We run PET-OMAD-S calculations in UPET 0.3.1 on 12 crystals that contain nitrogen and collect their density and volume per atom in the table below. The formula alone fixes the mean atomic mass, so that column needs no calculation. Whether all of these crystals can be made is something these calculations do not show. A few exist only on paper.

| crystal | density (g/cm³) | volume per atom (Å³) | mean atomic mass (u) |
|---|---|---|---|
| SrCN2 (R-3m) | 3.15 | 16.8 | 31.9 |
| ZnGeN2 (Ima2) | 5.20 | 13.3 | 41.5 |
| In2CN (R-3m) | 8.06 | 13.2 | 63.9 |
| Y6ScBN8 (P2/m) | 5.61 | 13.0 | 43.8 |
| In2BN3 (P6_3mc) | 6.36 | 12.3 | 47.1 |
| YSc2GaN4 (Pmmm) | 5.47 | 11.6 | 38.1 |
| Zr2VCN2 (I4mm) | 6.82 | 11.1 | 45.6 |
| NbN (I4_1md) | 8.31 | 10.7 | 53.5 |
| HfNb2VN4 (P2/m) | 9.52 | 10.3 | 58.9 |
| TiMoN2 (P6_3/mmc) | 7.43 | 9.6 | 43.0 |
| Ti2CN (Pmmn) | 5.29 | 9.6 | 30.4 |
| ScAl2B5N8 (Cm) | 3.50 | 7.9 | 16.6 |

SrCN2 has the largest volume per atom in the table, 16.8 Å³, and ScAl2B5N8 has the smallest, 7.9 Å³. Knowing the density of a crystal here tells us little about its volume per atom. To go from mass and volume to density, we divide the mean atomic mass by the volume per atom. In u and Å³, the factor 1.6605 converts this to g/cm³. Compare ZnGeN2 and Ti2CN. Their density is nearly equal (5.20 g/cm³ and 5.29 g/cm³), while their volume per atom is clearly apart (13.3 Å³ and 9.6 Å³).